## Density, formation energy and volume per atom across crystals that contain tungsten

This page collects 16 crystals that contain tungsten together with their density, formation energy and volume per atom, which we calculated with revTPSS using VASP.

```
crystal           density (g/cm³)  formation energy (eV/atom)  volume per atom (Å³)
W2C (Pnnm)                  17.13                      −0.088                 12.27
W2C (P-31m)                 17.07                      −0.075                 12.32
TaRu3W4 (P4/mmm)            16.85                       0.083                 15.03
TaWN2 (P-3m1)               15.64                      −0.600                 10.43
WMo (CsCl type)             14.83                      −0.013                 15.67
HfWC2 (Pmm2)                13.97                      −0.167                 11.48
TaCo6W (Fm-3m)              13.14                      −0.142                 11.35
HfWSiC (R3m)                11.93                      −0.397                 14.00
WAs2 (P6_222)               11.68                       0.293                 15.81
AlW (Cmmm)                  11.57                       0.016                 15.13
VWC2 (Pmm2)                 11.00                      −0.212                  9.76
W2SiGeO8 (Imm2)              8.21                      −1.828                 10.05
WSe3 (P-1)                   7.65                      −0.018                 22.84
Al3Ga3WO12 (R3)              6.04                      −2.279                  9.64
WMoO6 (P4mm)                 5.44                      −1.893                 14.35
CrWO6 (P4mm)                 5.09                      −1.599                 13.54
```

On the whole, the formation energy follows the volume per atom: where the volume per atom is larger, the formation energy tends to be higher too. The tendency does not hold for WMoO6 and TaCo6W. Although the volume per atom of WMoO6 is larger (14.35 Å³ against 11.35 Å³), its formation energy is lower than that of TaCo6W (−1.893 eV/atom against −0.142 eV/atom). A similar volume per atom does not guarantee a similar formation energy, as VWC2 and Al3Ga3WO12 show. Their volume per atom values are 9.76 Å³ and 9.64 Å³, but their formation energy values are −0.212 eV/atom and −2.279 eV/atom.